This table gives calculated values, not measured ones: the maximum lasting d-shell moment and maximum instantaneous d-shell moment of 16 crystals that contain platinum, obtained with PBEsol+DMFT in w2dynamics. A relaxation with r2SCAN precedes these calculations and supplies the crystal structures. DMFT describes the paramagnet at 600 K. We take the mean atomic mass from the formula, not from the calculations.

| crystal | max. lasting moment of a d shell (μB) | mean atomic mass (u) | max. instantaneous moment of a d shell (μB) |
|---|---|---|---|
| Fe3Ni7PdPt (Pmmm) | 2.7 | 73 | 2.9 |
| TiPtSi (half-Heusler) | 0.0 | 90 | 1.6 |
| Co3Pt (Cu3Au type) | 1.1 | 93 | 1.7 |
| MnCoPtGe (F-43m) | 3.7 | 95 | 3.9 |
| AlPtMo6 (Pm-3) | 0.0 | 100 | 1.8 |
| Fe2PtSn (F-43m) | 2.7 | 106 | 2.8 |
| PdPtSi (half-Heusler) | 0.0 | 110 | 0.8 |
| NbPt2Mo5 (P-4m2) | 0.2 | 120 | 1.8 |
| TiPt (CsCl type) | 0.3 | 121 | 1.6 |
| VPt (CsCl type) | 1.7 | 123 | 2.4 |
| Pd3Pt (P-6m2) | 0.1 | 129 | 0.7 |
| Cr2Pd3Pt5 (Pm) | 3.8 | 140 | 3.9 |
| CoPt3 (Cu3Au type) | 1.8 | 161 | 2.0 |
| CrPt4 (I4/m) | 3.4 | 166 | 3.7 |
| Pd2Pt7 (P-31m) | 0.1 | 175 | 0.8 |
| CoPt7 (Fm-3m) | 1.9 | 178 | 2.0 |

Ranking the crystals by maximum instantaneous d-shell moment and by maximum lasting d-shell moment gives broadly similar orders, with a larger maximum instantaneous d-shell moment usually meaning a larger maximum lasting d-shell moment. Counter to this tendency, the maximum lasting d-shell moment of AlPtMo6 (0.0 μB) is smaller than that of TiPt (0.3 μB), even though the maximum instantaneous d-shell moment of AlPtMo6 is larger (1.8 μB vs 1.6 μB).